This memo covers 6 point defects in crystals that contain gallium. Their gap between filled and empty levels and maximum atomic spin moment come from PW91 calculations run in VASP 6.6.1 and are given in the table that follows. Before these calculations, all structures had been relaxed with PBEsol.

```
crystal     crystal structure                                                                         defect  gap between filled and empty levels (eV)  max. spin moment of an atom (μB)
GaP                      R-3m  Ga-on-P antisite, +0.75% biaxial strain in the (0001) plane, cell of 28 atoms                                     0.000                              0.00
ScAlGa2N4               P-42m                                                     Cd-doped, cell of 32 atoms                                     0.000                              0.10
GaInCu2O4               P-3m1                                                   Ga vacancy, cell of 31 atoms                                     0.000                              0.21
AlGaInN3                 Imm2                                                   In vacancy, cell of 29 atoms                                     0.183                              0.43
Al2GaInO6                  Cm                                     Al vacancy (6-fold site), cell of 29 atoms                                     0.047                              0.51
Al2GaInSe6                 P1                                                                         25% Ti                                     0.165                              0.74
```

Sorting by gap between filled and empty levels and by maximum atomic spin moment gives broadly similar orders, since crystals with a larger gap between filled and empty levels tend to have a larger maximum atomic spin moment. When the In vacancy in AlGaInN3 and the Al vacancy in Al2GaInO6 are compared, the tendency is reversed: the In vacancy in AlGaInN3 has the larger gap between filled and empty levels, 0.183 eV against 0.047 eV, yet its maximum atomic spin moment is smaller, 0.43 μB against 0.51 μB.